### Calculated minimum direct gap and volume per atom of crystals that contain phosphorus

Below are the minimum direct gap and volume per atom of 16 crystals that contain phosphorus, obtained from PBE+D3 calculations in CP2K.

```json
[
  {"crystal": "GaIn2AsP2", "structure": "I-4m2", "minimum direct gap (eV)": 0.268, "volume per atom (Å³)": 25.14},
  {"crystal": "Al4Sb3P", "structure": "Pmm2", "minimum direct gap (eV)": 0.668, "volume per atom (Å³)": 27.16},
  {"crystal": "Al4SbAs2P", "structure": "P-42m", "minimum direct gap (eV)": 0.683, "volume per atom (Å³)": 24.05},
  {"crystal": "LuGaAsP", "structure": "Pmm2", "minimum direct gap (eV)": 0.695, "volume per atom (Å³)": 26.08},
  {"crystal": "Al4Sb2AsP", "structure": "Pm", "minimum direct gap (eV)": 0.793, "volume per atom (Å³)": 25.58},
  {"crystal": "AlGa2As2P", "structure": "I-4m2", "minimum direct gap (eV)": 1.155, "volume per atom (Å³)": 22.41},
  {"crystal": "AlIn2P3", "structure": "I-4m2", "minimum direct gap (eV)": 1.203, "volume per atom (Å³)": 24.06},
  {"crystal": "Al5Ga2As5P2", "structure": "R3m", "minimum direct gap (eV)": 1.220, "volume per atom (Å³)": 22.48},
  {"crystal": "Ga4InP5", "structure": "I-4m2", "minimum direct gap (eV)": 1.229, "volume per atom (Å³)": 21.67},
  {"crystal": "Cd2SbPS6", "structure": "Cm", "minimum direct gap (eV)": 1.393, "volume per atom (Å³)": 23.48},
  {"crystal": "B3SbAsP", "structure": "P3m1", "minimum direct gap (eV)": 1.470, "volume per atom (Å³)": 14.51},
  {"crystal": "Al3GaAs2P2", "structure": "R3m", "minimum direct gap (eV)": 1.578, "volume per atom (Å³)": 21.86},
  {"crystal": "GaAlP2", "structure": "R3m", "minimum direct gap (eV)": 1.812, "volume per atom (Å³)": 20.62},
  {"crystal": "Ba2SbPO6", "structure": "Fm-3m", "minimum direct gap (eV)": 2.261, "volume per atom (Å³)": 13.68},
  {"crystal": "Al6AsP5", "structure": "P3m1", "minimum direct gap (eV)": 2.333, "volume per atom (Å³)": 20.99},
  {"crystal": "P4S3O3", "structure": "C2", "minimum direct gap (eV)": 2.390, "volume per atom (Å³)": 19.33}
]
```

Al4Sb3P has the largest volume per atom in the table, at 27.16 Å³, and Ba2SbPO6 the smallest, at 13.68 Å³. The volume per atom broadly decreases as the minimum direct gap increases across the table.

Compared with B3SbAsP, Al6AsP5 has a larger minimum direct gap (2.333 eV against 1.470 eV) but a larger volume per atom (20.99 Å³ against 14.51 Å³), contrary to the trend. A further exception is LuGaAsP, which has a larger minimum direct gap than GaIn2AsP2 (0.695 eV against 0.268 eV) but a larger volume per atom (26.08 Å³ against 25.14 Å³).